# Calculated work function and net spin moment per atom of films with (11-20) faces

For each of the 8 films with (11-20) faces below, the work function and net spin moment per atom were calculated with LDA, using CP2K. Before these calculations, the structures had been relaxed using PBE.

```json
[
  {"crystal": "CrAgS2(11-20)", "crystal structure": "R3m", "film": "7.1 Å", "work function (eV)": 5.069, "net moment per atom (μB)": 0.75},
  {"crystal": "CrNiTe2(11-20)", "crystal structure": "–", "film": "8 Å, Te at the surface", "work function (eV)": 4.745, "net moment per atom (μB)": 0.68},
  {"crystal": "Co3Ge2(11-20)", "crystal structure": "P-6m2", "film": "3.9 Å", "work function (eV)": 4.689, "net moment per atom (μB)": 0.74},
  {"crystal": "MnNiGe(11-20)", "crystal structure": "P6_3/mmc", "film": "6.1 Å", "work function (eV)": 4.619, "net moment per atom (μB)": 1.19},
  {"crystal": "CrSb(11-20)", "crystal structure": "NiAs type", "film": "6.0 Å", "work function (eV)": 4.587, "net moment per atom (μB)": 1.53},
  {"crystal": "MnBi(11-20)", "crystal structure": "NiAs type", "film": "4.3 Å", "work function (eV)": 4.484, "net moment per atom (μB)": 1.74},
  {"crystal": "MnCrTe2(11-20)", "crystal structure": "P-3m1", "film": "8.4 Å", "work function (eV)": 4.425, "net moment per atom (μB)": 2.00},
  {"crystal": "FeNi(11-20)", "crystal structure": "R-3m", "film": "5.0 Å", "work function (eV)": 4.211, "net moment per atom (μB)": 1.78}
]
```

- The largest net spin moment per atom here belongs to MnCrTe2(11-20) (2.00 μB), and the smallest to CrNiTe2(11-20) (0.68 μB).
- The work function and the net spin moment per atom tend to move in opposite directions across the table.
- Compare CrAgS2(11-20) and CrNiTe2(11-20): the net spin moment per atom is larger for CrAgS2(11-20) (0.75 μB as opposed to 0.68 μB), yet the work function of CrAgS2(11-20) is larger, at 5.069 eV against 4.745 eV.
- The 3 crystals that contain manganese have a mean net spin moment per atom of 1.64 μB. For the remainder the mean is 1.10 μB.